**Electron affinity and band gap across a set of films with (001) faces**

For 14 films with (001) faces we list here the electron affinity and band gap, which were obtained from calculations with PW91, carried out in GPAW. The crystal structures used here had been relaxed beforehand with PBEsol.

<table>
<tr><th>crystal</th><th>crystal structure</th><th>film</th><th>electron affinity (eV)</th><th>band gap (eV)</th></tr>
<tr><td>PbSe(001)</td><td>rock salt</td><td>9.2 Å</td><td>3.72</td><td>0.689</td></tr>
<tr><td>Si2Te3O10(001)</td><td>–</td><td>9 Å, Si at the surface</td><td>3.11</td><td>3.337</td></tr>
<tr><td>PbTe(001)</td><td>rock salt</td><td>16.1 Å</td><td>3.55</td><td>0.861</td></tr>
<tr><td>MnWO4(001)</td><td>P2/c</td><td>10.0 Å</td><td>4.44</td><td>0.836</td></tr>
<tr><td>ZnP2(001)</td><td>P4_12_12</td><td>4.6 Å</td><td>3.52</td><td>1.536</td></tr>
<tr><td>ZnO(001)</td><td>rock salt</td><td>10.7 Å</td><td>4.29</td><td>0.853</td></tr>
<tr><td>Si(001)</td><td>diamond</td><td>5.4 Å, H-capped</td><td>3.42</td><td>2.016</td></tr>
<tr><td>MnO2(001)</td><td>rutile</td><td>5.7 Å</td><td>5.56</td><td>0.167</td></tr>
<tr><td>SnO2(001)</td><td>rutile</td><td>8.0 Å</td><td>5.88</td><td>0.621</td></tr>
<tr><td>Li2HIO(001)</td><td>Pnma</td><td>13.0 Å</td><td>2.01</td><td>3.839</td></tr>
<tr><td>TiO2(001)</td><td>–</td><td>9 Å, O at the surface</td><td>4.00</td><td>2.670</td></tr>
<tr><td>MgZr2O5(001)</td><td>Cmcm</td><td>15.6 Å</td><td>1.86</td><td>3.587</td></tr>
<tr><td>ZrTiO4(001)</td><td>P2/c</td><td>12.7 Å</td><td>3.86</td><td>2.270</td></tr>
<tr><td>TeO2(001)</td><td>–</td><td>9 Å, Te at the surface</td><td>2.88</td><td>2.437</td></tr>
</table>

The electron affinity and the band gap tend to run in opposite directions: where the electron affinity is larger, the band gap is mostly smaller. A departure from this tendency is seen for TiO2(001) and ZnP2(001). Of the two, TiO2(001) has the larger electron affinity, 4.00 eV compared with 3.52 eV, whereas its band gap, 2.670 eV, is larger than the 1.536 eV of ZnP2(001). Among these crystals the electron affinity is largest for SnO2(001), at 5.88 eV, and smallest for MgZr2O5(001), at 1.86 eV.